The following maximum atomic spin moment and density of states near the Fermi level of 8 bismuth-doped crystals were calculated with the unnamed plane-wave code at the r2SCAN level. The crystal structures were relaxed beforehand with PBEsol.

| crystal | crystal structure | defect | max. spin moment of an atom (μB) | DOS within 0.4 eV of the Fermi level (states/eV per atom) |
|---|---|---|---|---|
| GdSb | rock salt | Bi-doped, cell of 32 atoms | 7.04 | 0.11 |
| KLaMoO4 | P4/nmm | Bi-doped, cell of 28 atoms | 0.62 | 0.21 |
| TiV3O8 | C2/m | Bi-doped, cell of 36 atoms | 0.87 | 0.26 |
| VO2 | P4_2/mnm | Bi-doped, cell of 24 atoms | 0.89 | 0.36 |
| CrNiSe2 | P-3m1 | Bi-doped, cell of 36 atoms | 3.06 | 0.40 |
| MnTe2 | Pa-3 | Bi-doped, cell of 24 atoms | 3.80 | 0.44 |
| TiVTe4 | – | Bi-doped, sheet, cell of 36 atoms | 1.65 | 0.47 |
| FeSb3 | Im-3 | Bi-doped, cell of 32 atoms | 1.24 | 0.47 |

Sorting by density of states near the Fermi level does not bring the maximum atomic spin moments into any clear order. The mean maximum atomic spin moment is 0.79 μB for the 3 crystals that contain oxygen and 3.36 μB for all others. The maximum atomic spin moment ranges from 0.62 μB for Bi-doped KLaMoO4 to 7.04 μB for Bi-doped GdSb.